**Calculated Debye temperature, volume per atom and Young's modulus of crystals that contain titanium**

Below are calculated Debye temperature, volume per atom and Young's modulus for 7 crystals that contain titanium. The method throughout is PBE, and the code is VASP.

<table>
<tr><th>crystal</th><th>elastic Debye temperature (K)</th><th>volume per atom (Å³)</th><th>Young's modulus (GPa)</th></tr>
<tr><td>TiNbH4 (P4/mmm)</td><td>553</td><td>7.61</td><td>150</td></tr>
<tr><td>TiWC2 (P4/mmm)</td><td>696</td><td>10.26</td><td>532</td></tr>
<tr><td>TiVSi2 (Pmmm)</td><td>487</td><td>13.79</td><td>152</td></tr>
<tr><td>TiTaRu2 (Heusler)</td><td>339</td><td>15.31</td><td>201</td></tr>
<tr><td>TiAl2Ag (P4/mmm)</td><td>434</td><td>16.26</td><td>150</td></tr>
<tr><td>TiO2 (P3_221)</td><td>317</td><td>20.16</td><td>40</td></tr>
<tr><td>TiAs (zinc blende)</td><td>124</td><td>23.95</td><td>14</td></tr>
</table>

Of all the entries, TiAs has the largest volume per atom, at 23.95 Å³, and TiNbH4 has the smallest, at 7.61 Å³. There is a rough trend in the table: a larger volume per atom mostly comes with a lower Debye temperature. For TiWC2 and TiNbH4 the rule breaks down. The volume per atom is 10.26 Å³ for TiWC2 and 7.61 Å³ for TiNbH4, while the Debye temperature is 696 K for TiWC2 and 553 K for TiNbH4, so the Debye temperature of TiWC2 is higher.